Listed here are the net spin moment per atom and lattice parameter a of 16 crystals of space group Pmm2. All values were obtained from LDA calculations run in VASP.

| crystal | net moment per atom (μB) | a (Å) |
|---|---|---|
| Co3Pd | 1.30 | 2.54 |
| Ni3Pd | 0.54 | 2.55 |
| CoRu3 | 0.00 | 2.64 |
| CrWSiN | 0.00 | 2.72 |
| FeCoNi2B4 | 0.09 | 2.83 |
| La2ScCr | 0.70 | 3.28 |
| La2ScV | 0.46 | 3.40 |
| Hf2TiMoO8 | 0.16 | 3.46 |
| Hf3VO8 | 0.08 | 3.46 |
| Hf2TiTaO8 | 0.08 | 3.48 |
| Hf2TiNbO8 | 0.04 | 3.48 |
| Fe3Co4Ni4Pt | 1.39 | 3.48 |
| MnBeSeS | 1.21 | 3.57 |
| Fe3Co4Pd4Pt | 1.40 | 3.68 |
| RbTiSeS | 0.22 | 3.91 |
| CsTiSeS | 0.21 | 3.92 |

The values of lattice parameter a show no clear dependence on net spin moment per atom here. Averaged over the 3 crystals that contain palladium, the net spin moment per atom comes to 1.08 μB, while the other crystals give a mean of 0.36 μB.